Computed mean nearest-neighbour distance and electron affinity of films that contain arsenic

For 14 films that contain arsenic I calculated the mean nearest-neighbour distance and electron affinity with PBE, running the calculations in the unnamed plane-wave code. The results are in the table that follows.

```
crystal             crystal structure                    film  mean nearest-neighbour distance (Å)  electron affinity (eV)
Ga6Sb2AsP3(100)                    C2                  18.4 Å                                 2.45                     4.1
Ga3InSb2As2(11-20)               P3m1                   8.6 Å                                 2.55                     3.9
AlGaBAs3(11-20)                  P3m1                   3.8 Å                                 2.21                     3.9
Sb2As2Te3S3(010)                 C2/m                   6.0 Å                                 2.51                     4.7
In5As4N(11-20)                    R3m                   8.5 Å                                 2.50                     4.4
Ga5AsP4(11-20)                    R3m                   7.9 Å                                 2.37                     4.0
GaAs(10-10)                  wurtzite                   7.0 Å                                 2.44                     3.9
In2AsP(110)                         –  8 Å, As at the surface                                 2.57                     3.9
GaInAs2(11-20)                   P3m1                  10.5 Å                                 2.52                     4.2
In3Sb2As(010)                    Imm2                  20.7 Å                                 2.75                     4.5
Rb3As(0001)                  P6_3/mmc                   5.4 Å                                 3.71                     1.9
Al2Ga2Sb3As(11-20)                R3m                   6.5 Å                                 2.61                     4.7
AlInSbAs(11-20)                  P3m1                  10.9 Å                                 2.57                     4.1
AlIn4Sb3As2(11-20)                R3m                   6.8 Å                                 2.70                     4.4
```

If I sort the crystals by mean nearest-neighbour distance, the electron affinities show no clear pattern along the list. Of all the crystals here, Rb3As(0001) has the largest mean nearest-neighbour distance (3.71 Å), while AlGaBAs3(11-20) has the smallest (2.21 Å).